Here we report the formation energy and density for 14 crystals that contain sulfur, all calculated with PET-OMAD-S using UPET.

| crystal | structure | formation energy (eV/atom) | density (g/cm³) |
|---|---|---|---|
| HgS | NiAs type | 0.019 | 9.276 |
| Cu3PS4 | Pc | -0.211 | 4.194 |
| CuBiS2 | Pnma | -0.331 | 6.597 |
| InAgS2 | Aem2 | -0.393 | 4.953 |
| SrC2S2N2 | C2/c | -0.472 | 2.595 |
| SnS | Pnma | -0.503 | 5.389 |
| Zn3Cd3Se2S4 | P3m1 | -0.658 | 4.941 |
| Be3Cd3Se2S4 | P3m1 | -0.672 | 4.471 |
| AlGaSeS2 | Cm | -0.770 | 4.031 |
| ScGeSbS4 | I-4m2 | -0.791 | 4.101 |
| AlInS2 | C2/c | -0.805 | 3.688 |
| Mg4Zn2Te3S3 | Cm | -0.886 | 3.745 |
| ScPS2 | C2/c | -0.922 | 3.059 |
| Mg6Te3Se2S | Pm | -1.034 | 3.457 |

SrC2S2N2 shows the lowest density (2.595 g/cm³), while HgS shows the highest (9.276 g/cm³). Crystals with a higher density mostly have a higher formation energy as well. Compare ScGeSbS4 with SrC2S2N2: ScGeSbS4 has a higher density (4.101 g/cm³ against 2.595 g/cm³), and still its formation energy is lower (-0.791 eV/atom against -0.472 eV/atom).